Listed below are the transverse speed of sound and longitudinal speed of sound of 10 crystals that contain aluminium. All values were calculated with PBEsol in Quantum ESPRESSO 7.5.

```
crystal,transverse speed of sound (km/s),longitudinal speed of sound (km/s)
AlAgO2 (I-42d),1.623,5.2
TiAl2 (fluorite),1.663,5.4
TiTaAl2 (P4/mmm),3.124,5.7
Al2W3Mo3 (R32),3.375,6.0
Sc3AlO (Pm-3m),4.447,7.5
YScAlN3 (P3m1),4.954,8.6
YAlO3 (cubic perovskite),5.196,8.7
AlN (P4_2/mnm),5.561,10.1
Sc3AlN4 (C2/m),6.053,10.0
Al2GaN3 (Immm),6.101,9.9
```

Crystals with a higher transverse speed of sound tend to have a higher longitudinal speed of sound. Against this tendency, Al2GaN3 has a higher transverse speed of sound than AlN (6.101 km/s and 5.561 km/s) and still a lower longitudinal speed of sound (9.9 km/s and 10.1 km/s).

The mean longitudinal speed of sound is 9.7 km/s for the 4 crystals that contain nitrogen and 6.4 km/s for the others. AlN has the highest longitudinal speed of sound in the table (10.1 km/s), and AlAgO2 has the lowest longitudinal speed of sound (5.2 km/s).